# Crystals of space group P2/m: mean nearest-neighbour distance, lattice parameter b and minimum direct gap

The table below lists the mean nearest-neighbour distance, lattice parameter b and minimum direct gap of 9 crystals of space group P2/m. All values were calculated with vdW-DF-C09 in SIESTA.

```
crystal    mean nearest-neighbour distance (Å)  b (Å)  minimum direct gap (eV)
Mg6ZnCdO8                               2.1239  3.043                    2.703
ScAlCu2O4                               1.8839  3.027                    2.184
YScIn2N4                                2.3111  3.348                    1.970
LuScIn2N4                               2.2971  3.316                    1.859
ScGaCu2O4                               1.8952  3.094                    1.511
ScInCu2O4                               1.9145  3.254                    1.346
ScAgBr4                                 2.6767  3.868                    1.294
HfPtS4                                  2.4525  3.587                    0.792
ZrHfSe4                                 2.6716  3.735                    0.389
```

Among these crystals, the minimum direct gap is largest for Mg6ZnCdO8, where it reaches 2.703 eV. It is smallest for ZrHfSe4, at 0.389 eV. As a rule, crystals with a larger lattice parameter b have a smaller minimum direct gap, though the rule does not hold in every case. One exception is given by YScIn2N4 and ScGaCu2O4, with values of lattice parameter b of 3.348 Å and 3.094 Å and values of minimum direct gap of 1.970 eV and 1.511 eV. Here the crystal with the larger lattice parameter b, YScIn2N4, has the larger minimum direct gap.